Films that contain nitrogen: electron affinity and mean nearest-neighbour distance

This table contains electron affinity and mean nearest-neighbour distance of 8 films that contain nitrogen. The values come from r2SCAN calculations run in the unnamed plane-wave code.

```json
[
  {"crystal": "GaInAsN(11-20)", "crystal structure": "R3m", "film": "5.7 Å", "electron affinity (eV)": 4.663, "mean nearest-neighbour distance (Å)": 2.07},
  {"crystal": "AlGa2N3(100)", "crystal structure": "Imm2", "film": "9.5 Å", "electron affinity (eV)": 3.538, "mean nearest-neighbour distance (Å)": 1.87},
  {"crystal": "Sc4AlN5(010)", "crystal structure": "Immm", "film": "6.6 Å", "electron affinity (eV)": 2.948, "mean nearest-neighbour distance (Å)": 2.15},
  {"crystal": "ScInN2(010)", "crystal structure": "C2/m", "film": "8.1 Å", "electron affinity (eV)": 4.067, "mean nearest-neighbour distance (Å)": 2.17},
  {"crystal": "Al4PN3(11-20)", "crystal structure": "P3m1", "film": "4.9 Å", "electron affinity (eV)": 3.369, "mean nearest-neighbour distance (Å)": 1.89},
  {"crystal": "KCSN(010)", "crystal structure": "Pbcm", "film": "6.6 Å", "electron affinity (eV)": 1.514, "mean nearest-neighbour distance (Å)": 1.69},
  {"crystal": "ScGaN2(10-10)", "crystal structure": "R-3m", "film": "4.5 Å", "electron affinity (eV)": 2.787, "mean nearest-neighbour distance (Å)": 1.93},
  {"crystal": "BN(10-10)", "crystal structure": "wurtzite", "film": "4.4 Å", "electron affinity (eV)": 0.899, "mean nearest-neighbour distance (Å)": 1.42}
]
```

- The data show a tendency for electron affinity to increase with mean nearest-neighbour distance: entries with a larger mean nearest-neighbour distance mostly have a larger electron affinity.
- The tendency does not hold for Sc4AlN5(010) compared with AlGa2N3(100). With mean nearest-neighbour distance values of 2.15 Å and 1.87 Å, their electron affinities are 2.948 eV and 3.538 eV, so the electron affinity of Sc4AlN5(010) is smaller.
- The mean nearest-neighbour distance ranges from 1.42 Å for BN(10-10) to 2.17 Å for ScInN2(010).